We used GPAW with RPBE+D3 to calculate the ionisation energy and band gap of 7 sheets that contain antimony, and the table summarizes what came out. The geometries used here come from earlier relaxations with PBE+D3(BJ).

| crystal | form | ionisation energy (eV) | band gap (eV) |
|---|---|---|---|
| Sb2Te3 | 3 layers | 4.46 | 0.3 |
| BiSb3Te4Se2 | single layer | 4.72 | 0.8 |
| BiSbTe3 | single layer | 4.80 | 0.9 |
| Sb2Se3 | single layer | 4.87 | 0.9 |
| BiSbS3 | single layer | 5.55 | 1.5 |
| Sb2S3 | 2 layers | 5.63 | 1.0 |
| SbBr3 | single layer | 6.32 | 2.5 |

The highest ionisation energy in the table belongs to SbBr3, at 6.32 eV, while Sb2Te3 has the lowest, at 4.46 eV. There is a general tendency for the band gap to be larger where the ionisation energy is higher. Sb2S3 and BiSbS3 run against this tendency. Although the ionisation energy of Sb2S3 is higher, 5.63 eV as against 5.55 eV, its band gap (1.0 eV) is smaller than that of BiSbS3 (1.5 eV). Taken as a group, the 3 crystals that contain tellurium average 4.66 eV in ionisation energy, against 5.59 eV for all other entries.